Calculations with SevenNet-l3i5 in SevenNet gave the mean nearest-neighbour distance and formation energy listed here. The table holds 12 crystals of space group Pm-3m.

| crystal | mean nearest-neighbour distance (Å) | formation energy (eV/atom) |
|---|---|---|
| Zr3NbN4 | 2.2865 | -1.5247 |
| ScZr3S4 | 2.6210 | -1.4858 |
| MgCd3O4 | 2.3462 | -1.3448 |
| Sc3SnC | 2.4557 | -0.8097 |
| HfCr3N4 | 2.1398 | -0.7351 |
| LiGa2Pd | 2.6949 | -0.4933 |
| MgNi3B | 2.0863 | -0.2827 |
| Li12Ag3Hg | 2.7943 | -0.1930 |
| ZnCo3C | 2.0240 | -0.0721 |
| Co3SnC | 2.0805 | -0.0248 |
| CoRu2Sn | 2.6054 | 0.1423 |
| Ga4N | 2.2966 | 0.2731 |

The formation energy ranges from -1.5247 eV/atom for Zr3NbN4 to 0.2731 eV/atom for Ga4N. Sorting by formation energy gives no clear order in mean nearest-neighbour distance. The two look unrelated in this set.